## Table of effective hole mass, density and band gap for crystals that contain tellurium

optB86b-vdW calculations in VASP gave the effective hole mass, density and band gap listed here for 6 crystals that contain tellurium.

```
crystal    structure  hole mass (mₑ)  density (g/cm³)  band gap (eV)
Al2TeSe          R3m             0.3             3.85            0.9
MoTeSe           R3m             1.2             7.36            0.7
Al4TeSeS2       P3m1             0.3             3.17            0.5
Sn4TeSeS2         Pm             0.6             5.67            0.4
Mo2TeSe3       P-3m1             2.0             7.12            0.3
Ga4TeSeS2       P3m1             0.3             4.65            0.3
```

At the top of the range in density stood MoTeSe with 7.36 g/cm³, and at the bottom Al4TeSeS2 with 3.17 g/cm³. In most pairs of crystals, the one with the higher density also had the larger effective hole mass.

The comparison of MoTeSe with Mo2TeSe3 ran the other way. With 7.36 g/cm³ against 7.12 g/cm³, MoTeSe had the higher density, yet its effective hole mass of 1.2 mₑ was smaller than the 2.0 mₑ of Mo2TeSe3. Of the crystals listed, 3 contain sulfur. Their mean density was 4.50 g/cm³, that of the others 6.11 g/cm³.